For 6 crystals with the spinel structure, the density and lattice parameter a were computed with LDA using CP2K 2026.2, and the results are collected in the following table. Mean atomic masses were derived from the formulas and are not outputs of the calculations.

| crystal | density (g/cm³) | a (Å) | mean atomic mass (u) |
|---|---|---|---|
| Ni2SiO4 | 5.585 | 7.9274 | 29.9 |
| MgAl2O4 | 3.638 | 8.0387 | 20.3 |
| Sc2ZnO4 | 4.555 | 8.6159 | 31.3 |
| FeNi2S4 | 5.203 | 9.1643 | 43.1 |
| FeNi2Se4 | 7.100 | 9.7086 | 69.9 |
| FeNi2Te4 | 7.885 | 10.4824 | 97.7 |

The lattice parameters a roughly follow the mean atomic masses, with the larger lattice parameters a found mostly among the crystals of higher mean atomic mass. A counterexample is Ni2SiO4, whose mean atomic mass (29.9 u) is higher than that of MgAl2O4 (20.3 u) but whose lattice parameter a (7.9274 Å) is smaller than the value for MgAl2O4 (8.0387 Å). Averaged over the 3 crystals that contain oxygen, the lattice parameter a is 8.1940 Å. For the remaining crystals the mean is 9.7851 Å. The lattice parameters a range from 7.9274 Å for Ni2SiO4 to 10.4824 Å for FeNi2Te4.